For 8 crystals of three elements, the Debye temperature, bulk modulus and maximum zone-centre phonon frequency without LO shift were calculated with MACE-MPA-0 using MACE. The results are given in the table below. The values of mean atomic mass were taken from the formulas and were not part of the computed results.

| crystal | structure | elastic Debye temperature (K) | bulk modulus (GPa) | mean atomic mass (u) | max. phonon at Γ, no LO shift (cm⁻¹) |
|---|---|---|---|---|---|
| ZnGaAu | half-Heusler | 111.07 | 70.8 | 111 | 135.16 |
| In3As2P | Pmm2 | 233.21 | 58.3 | 88 | 310.95 |
| Zr5Bi3Sb | P6_3/mcm | 261.32 | 99.1 | 134 | 224.23 |
| TiVO4 | P2_1/m | 397.30 | 106.8 | 27 | 945.17 |
| K2Si2O5 | I4_1/a | 435.32 | 66.8 | 24 | 1094.71 |
| CoRu5Mo2 | Amm2 | 495.50 | 285.0 | 95 | 190.15 |
| CrInO3 | Pna2_1 | 521.57 | 177.1 | 43 | 672.95 |
| SiGeO4 | Cmmm | 907.28 | 245.8 | 27 | 859.27 |

The highest Debye temperature in the set belonged to SiGeO4, at 907.28 K, while ZnGaAu had the lowest Debye temperature, at 111.07 K. A tendency was seen for the Debye temperature to be higher in crystals with a higher bulk modulus.

For Zr5Bi3Sb and K2Si2O5, the relation was reversed: Zr5Bi3Sb had the higher bulk modulus (99.1 GPa, compared with 66.8 GPa), yet its Debye temperature (261.32 K) was lower than that of K2Si2O5 (435.32 K). A mean Debye temperature of 565.37 K was found for the 4 crystals that contain oxygen, against 275.27 K for the others.